A look at crystals of three elements through their elastic constant C13, elastic constant C33, Debye temperature and density

The table below lists the elastic constant C13, elastic constant C33, Debye temperature and density of 10 crystals of three elements, all calculated with PET-OMAD-S in UPET.

```
crystal            C13 (GPa)  C33 (GPa)  elastic Debye temperature (K)  density (g/cm³)
MoSiC2 (R3m)             149      431.1                         583.31            5.378
Ti2TaRu3 (P4/mmm)        173      342.3                         389.18           11.006
MgHfP2 (R-3m)             64      142.0                         355.94            6.003
TaGaC2 (P3m1)            103      232.1                         343.91            8.522
NaZnP (P4/nmm)            23       71.9                         343.74            3.598
ZnGa2S4 (I-4)             35       78.2                         339.63            3.872
LaRu2As2 (I4/mmm)         73      137.2                         324.12            8.905
LiGaTe2 (R-3m)            21       57.5                         211.58            5.793
ZnCd2Se3 (P3m1)           37       94.6                         203.52            5.575
Cd2TeSe (R3m)             31       73.3                         164.63            5.755
```

The elastic constant C33 ranges from 57.5 GPa for LiGaTe2 up to 431.1 GPa for MoSiC2. As a rule of thumb, the elastic constant C13 follows the elastic constant C33 here. A crystal whose elastic constant C33 is higher mostly has an elastic constant C13 that is higher. The tendency does not hold everywhere. Compared with Ti2TaRu3, MoSiC2 has a higher elastic constant C33 (431.1 GPa against 342.3 GPa) but a lower elastic constant C13 (149 GPa against 173 GPa). Of the crystals in the table, 3 contain zinc. Their mean elastic constant C33 is 81.6 GPa, against 202.2 GPa for the others.